### Results for crystals of three elements: minimum direct gaps

For 9 crystals of three elements, the minimum direct gaps were calculated with LDA, using Elk, and are summarised in the table. Prior to these calculations, the structures had been relaxed with r2SCAN. The mean atomic mass follows directly from the formula of each crystal and is not a calculated result.

| crystal | structure | mean atomic mass (u) | minimum direct gap (eV) |
|---|---|---|---|
| SiPbO3 | cubic perovskite | 56.7 | 3.11 |
| TaAlPt | half-Heusler | 134.3 | 0.50 |
| YScO3 | R-3c | 36.4 | 3.66 |
| KTaS3 | R3m | 63.2 | 1.66 |
| HfCdN2 | P3m1 | 79.7 | 1.04 |
| LuGaO3 | R3m | 58.5 | 1.34 |
| TaInPt | half-Heusler | 163.6 | 0.94 |
| BaTiO3 | Amm2 | 46.6 | 2.61 |
| Ga4SbP3 | P-43m | 61.7 | 0.29 |

Of the crystals listed, YScO3 has the largest minimum direct gap, at 3.66 eV, and Ga4SbP3 the smallest, at 0.29 eV. Crystals with a larger minimum direct gap tend to have a lower mean atomic mass, though not without exceptions. An exception is seen for HfCdN2 and Ga4SbP3: HfCdN2 has the larger minimum direct gap of the two (1.04 eV against 0.29 eV), yet its mean atomic mass is higher (79.7 u against 61.7 u).